Overview of mean nearest-neighbour distance and bulk modulus in crystals that contain fluorine

This page collects the mean nearest-neighbour distance and bulk modulus of 6 crystals that contain fluorine, as calculated with PET-OMAD-S+D3(BJ) in UPET. No calculation is needed for the mean atomic mass, which is fixed by the chemical formula.

```json
[
  {"crystal": "CsKPdF6 (F-43m)", "mean nearest-neighbour distance (Å)": 2.165, "bulk modulus (GPa)": 19.38, "mean atomic mass (u)": 44},
  {"crystal": "CsKPtF6 (F-43m)", "mean nearest-neighbour distance (Å)": 2.187, "bulk modulus (GPa)": 19.68, "mean atomic mass (u)": 53},
  {"crystal": "CsKNiF6 (F-43m)", "mean nearest-neighbour distance (Å)": 2.055, "bulk modulus (GPa)": 21.26, "mean atomic mass (u)": 38},
  {"crystal": "LaOF (P4/nmm)", "mean nearest-neighbour distance (Å)": 2.477, "bulk modulus (GPa)": 112.99, "mean atomic mass (u)": 58},
  {"crystal": "LaOF (R-3m)", "mean nearest-neighbour distance (Å)": 2.451, "bulk modulus (GPa)": 119.26, "mean atomic mass (u)": 58},
  {"crystal": "LaOF (half-Heusler)", "mean nearest-neighbour distance (Å)": 2.487, "bulk modulus (GPa)": 216.62, "mean atomic mass (u)": 58}
]
```

The mean nearest-neighbour distance and the bulk modulus go roughly together in this table, in that a larger mean nearest-neighbour distance usually comes with a higher bulk modulus. Comparing CsKPdF6 and CsKNiF6 shows an exception. The mean nearest-neighbour distance is larger for CsKPdF6 (2.165 Å) than for CsKNiF6 (2.055 Å). The bulk modulus, however, is lower for CsKPdF6 (19.38 GPa) than for CsKNiF6 (21.26 GPa). The series CsKNiF6 21.26 GPa, CsKPdF6 19.38 GPa, CsKPtF6 19.68 GPa changes a single element down a group, but the bulk modulus does not move in one direction along it. The bulk modulus ranges from 19.38 GPa for CsKPdF6 up to 216.62 GPa for LaOF (half-Heusler).